### Table of surface energy and mean nearest-neighbour distance for films that contain silver

Listed below are 11 films that contain silver. Their surface energy and mean nearest-neighbour distance were calculated in the unnamed code with PBE.

| crystal | crystal structure | film | surface energy (J/m²) | mean nearest-neighbour distance (Å) |
|---|---|---|---|---|
| Li3AgBrCl3(100) | I4mm | 5.2 Å | 0.103 | 2.434 |
| In2Ag(101) | I4/mcm | 8.9 Å | 0.432 | 2.915 |
| Li2AgGe(0001) | R-3m | 14.4 Å | 0.489 | 2.600 |
| Ag3Sn(100) | Pmmn | 9.8 Å | 0.557 | 2.966 |
| Mg2ZnAg(110) | Heusler | 14.1 Å | 0.741 | 2.862 |
| ScAg2(110) | I4/mmm | 12.6 Å | 1.073 | 2.901 |
| Ni2AgAu(010) | C2/m | 8.3 Å | 1.168 | 2.548 |
| AlCuAg(100) | I4mm | 7.9 Å | 1.232 | 2.582 |
| CoAgO2(11-20) | P6_3/mmc | 7.2 Å | 1.288 | 1.931 |
| ZnAgPt2(110) | P4/mmm | 4.0 Å | 1.425 | 2.686 |
| Sc2Nb2AgAu(010) | Cm | 9.1 Å | 1.488 | 2.766 |

Between surface energy and mean nearest-neighbour distance there is no clear trend in these data. Of all entries, Ag3Sn(100) has the largest mean nearest-neighbour distance and CoAgO2(11-20) the smallest mean nearest-neighbour distance, with 2.966 Å and 1.931 Å.